## Table of effective electron mass and minimum direct gap for crystals of three elements

For 8 crystals of three elements, the table gives the effective electron mass and minimum direct gap, all calculated in Quantum ESPRESSO 7.5 at the rSCAN level. All geometries were relaxed with PBE first, and the values here were calculated on those.

| crystal | electron mass (mₑ) | minimum direct gap (eV) |
|---|---|---|
| TaNbO5 (Cm) | 0.577 | 3.3 |
| YAlO3 (cubic perovskite) | 0.477 | 4.0 |
| Ca3PI3 (Pm-3m) | 0.397 | 1.8 |
| Sc2Ti2O7 (Fd-3m) | 1.164 | 2.9 |
| NbAlO4 (Cmmm) | 0.902 | 1.8 |
| LiAuCl2 (P3m1) | 0.372 | 1.5 |
| Ag2CO3 (P2_1/m) | 0.680 | 1.5 |
| Ca3PCl3 (Pm-3m) | 0.469 | 2.3 |

The 5 crystals that contain oxygen have a mean minimum direct gap of 2.7 eV, the others one of 1.9 eV. Knowing the minimum direct gap of a crystal here doesn't tell you much about its effective electron mass.